### The electron affinity, minimum direct gap and ionisation energy of films that contain aluminium

VASP 6.6.1 was used with HSE06 to calculate the electron affinity, minimum direct gap and ionisation energy of 13 films that contain aluminium. The table gives the results. All structures had first been relaxed with PBE.

```
crystal	crystal structure	film	electron affinity (eV)	minimum direct gap (eV)	ionisation energy (eV)
AlInSbAs(11-20)	R3m	4.4 Å	3.448	2.27	5.58
Al4SbAsP2(010)	Cm	10.1 Å	4.336	1.56	5.68
GaAlSb2(11-20)	R3m	8.8 Å	3.771	1.63	5.09
Al2SbAs(11-20)	R3m	10.6 Å	4.261	1.68	5.41
AlGa2Sb2As(010)	Imm2	4.3 Å	3.599	1.76	5.36
Al2GaSb3(11-20)	P3m1	8.8 Å	3.841	1.78	5.20
AlAs(110)	zinc blende	4.1 Å	3.465	2.90	6.13
Al4AsP3(11-20)	R3m	3.9 Å	3.485	3.02	6.44
AlInAsP(11-20)	R3m	10.3 Å	4.049	1.84	5.56
AlInCdO4(11-20)	R3m	8.4 Å	4.323	2.54	6.83
Al2CS(11-20)	R3m	5.2 Å	4.087	0.76	4.85
Lu2Sc4Al3N9(10-10)	–	8 Å, Lu at the surface	2.691	1.27	3.92
Al2BiAs(11-20)	R3m	8.6 Å	3.723	1.68	4.99
```

No clear trend links the minimum direct gap to the electron affinity in these crystals.